The table holds calculated density and minimum optical phonon frequency for 7 crystals of space group C2/m. All runs used PBEsol in Quantum ESPRESSO.

```
crystal     density (g/cm³)  min. optical phonon at Γ (cm⁻¹)
ScInCu2O4             5.564                               64
V2ZnO6                4.478                               73
Zr2HfSiO8             6.316                               41
In2Si2O7              5.015                              107
ScIn2Cu3O6            5.876                               60
NaLiAl2O4             3.447                              178
NaN3                  1.861                              122
```

For density, the range runs from 1.861 g/cm³ for NaN3 up to 6.316 g/cm³ for Zr2HfSiO8. Crystals with a higher density mostly have a lower minimum optical phonon frequency, though not in every case. In2Si2O7 and V2ZnO6 do not fit the tendency. With 5.015 g/cm³ against 4.478 g/cm³, In2Si2O7 has the higher density, while its minimum optical phonon frequency of 107 cm⁻¹ is higher than the 73 cm⁻¹ of V2ZnO6. The 3 crystals that contain indium have a mean density of 5.485 g/cm³. The others average 4.026 g/cm³.